For 8 crystals that contain tellurium, the volume per atom, density and band gap given in the table were obtained from PBE calculations performed with VASP. Unlike the other columns, the mean atomic mass was obtained from the formula rather than from the calculations.

| crystal | structure | volume per atom (Å³) | density (g/cm³) | band gap (eV) | mean atomic mass (u) |
|---|---|---|---|---|---|
| As2Te | I4_1/amd | 24.62 | 6.2 | 0.0 | 92.5 |
| Be2CdTe3 | Cmc2_1 | 26.49 | 5.4 | 1.9 | 85.5 |
| MoTe2 | C2/m | 27.77 | 7.0 | 1.0 | 117.0 |
| MgTe5 | F-43m | 30.39 | 6.0 | 0.0 | 110.4 |
| InTe4 | R-3m | 31.94 | 6.5 | 0.0 | 125.0 |
| In2SnTe2 | P4/mmm | 33.98 | 5.9 | 0.0 | 120.7 |
| Pb4Te3Se | Pm-3m | 34.20 | 7.8 | 0.2 | 161.3 |
| PbTe | Cmcm | 35.80 | 7.8 | 0.9 | 167.4 |

In this set of crystals, knowing the density gives little indication of the band gap.